Below are the formation energy, band gap and mean nearest-neighbour distance of 9 crystals that contain zinc, as calculated using r2SCAN in VASP 6.6.1.

| crystal | structure | formation energy (eV/atom) | band gap (eV) | mean nearest-neighbour distance (Å) |
|---|---|---|---|---|
| MgZn2O3 | I-4m2 | -2.0718 | 1.95 | 1.9697 |
| ZnCd2Hg3Te3S3 | Cm | -0.3856 | 0.00 | 2.5428 |
| ZnSn4Te5 | I4/mmm | -0.2283 | 0.00 | 2.9764 |
| ZnCd4HgTe3Se3 | Cm | -0.5605 | 0.52 | 2.6648 |
| Zn2Al3 | P-3m1 | 0.1546 | 0.00 | 2.5727 |
| ZnGeO3 | Pnma | -1.7117 | 2.67 | 1.9173 |
| Zn6TeSe3S2 | P3m1 | -0.8061 | 0.82 | 2.4102 |
| ZnS | P4_2/mnm | -0.9319 | 2.86 | 2.3037 |
| MgZn2SeS2 | P3m1 | -1.1465 | 2.27 | 2.3810 |

- At the top of the range for formation energy is Zn2Al3, with 0.1546 eV/atom. At the bottom is MgZn2O3, with -2.0718 eV/atom.
- On the whole, crystals with a higher formation energy also have a larger mean nearest-neighbour distance.
- Compare ZnCd2Hg3Te3S3 with ZnCd4HgTe3Se3: formation energy -0.3856 eV/atom against -0.5605 eV/atom, mean nearest-neighbour distance 2.5428 Å against 2.6648 Å. Here the higher formation energy comes with a smaller mean nearest-neighbour distance, contrary to the tendency.

The calculations do not indicate which of these crystals can be made. Some have so far been described only on paper.